Each of the 11 crystals that contain oxygen below appears with its minimum optical phonon frequency, density and maximum zone-centre phonon frequency without LO shift, computed with SevenNet-0 in SevenNet.

| crystal | structure | min. optical phonon at Γ (cm⁻¹) | density (g/cm³) | max. phonon at Γ, no LO shift (cm⁻¹) |
|---|---|---|---|---|
| ZrFe2PbO6 | R32 | −239.39 | 6.97 | 665.08 |
| Sb4S5O5 | P-1 | −422.92 | 3.75 | 901.20 |
| Ce2YO3 | P-3m1 | 97.33 | 7.68 | 371.85 |
| ZrHfNb2O8 | Cm | −55.63 | 5.88 | 673.44 |
| TiNbO4 | P2_1/c | −124.65 | 5.39 | 506.81 |
| Zn4CdO5 | I-4m2 | 62.24 | 5.69 | 502.30 |
| Li2O | Pn-3m | −76.78 | 1.32 | 728.23 |
| GaCuO2 | P3m1 | 57.05 | 5.57 | 563.52 |
| Li2NbVO6 | R3 | 127.34 | 4.00 | 808.62 |
| MgTiO3 | I4/mcm | −260.45 | 3.73 | 859.99 |
| MgPdO2 | Pmna | 103.40 | 5.39 | 561.64 |

There is a tendency for the maximum zone-centre phonon frequency without LO shift to be lower where the density is higher. For ZrHfNb2O8 and TiNbO4, the tendency is reversed. Although ZrHfNb2O8 has the higher density (5.88 g/cm³ against 5.39 g/cm³), its maximum zone-centre phonon frequency without LO shift of 673.44 cm⁻¹ is higher than that of TiNbO4, 506.81 cm⁻¹. The density ranges from 1.32 g/cm³ for Li2O to 7.68 g/cm³ for Ce2YO3.

Where a frequency below is negative, it denotes an imaginary mode, which indicates that the structure is unstable as given.